For 8 films with (001) faces that contain carbon, the density of states near the Fermi level and work function given below were obtained from PBE calculations performed in Quantum ESPRESSO.

```
crystal,crystal structure,film,DOS within 0.2 eV of the Fermi level (states/eV per atom),work function (eV)
Nb2VCN2(001),I4/mmm,20.0 Å,0.547,3.04
HfTiC2(001),–,"9 Å, Hf at the surface",0.189,3.89
LaC2(001),–,"13 Å, C at the surface",0.355,3.96
Nb3V2C5(001),–,"11 Å, V at the surface",0.501,4.36
TiC(001),rock salt,6.5 Å,0.190,4.46
Hf3Ti2C5(001),–,"12 Å, Ti at the surface",0.178,4.84
La2GeC3(001),–,"13 Å, Ge at the surface",0.381,5.00
La2BC3(001),–,"13 Å, B at the surface",0.434,5.55
```

The lowest density of states near the Fermi level in the table is that of Hf3Ti2C5(001) (0.178 states/eV per atom), and the highest density of states near the Fermi level is that of Nb2VCN2(001) (0.547 states/eV per atom). In this set, work function and density of states near the Fermi level do not appear to be related in any clear way.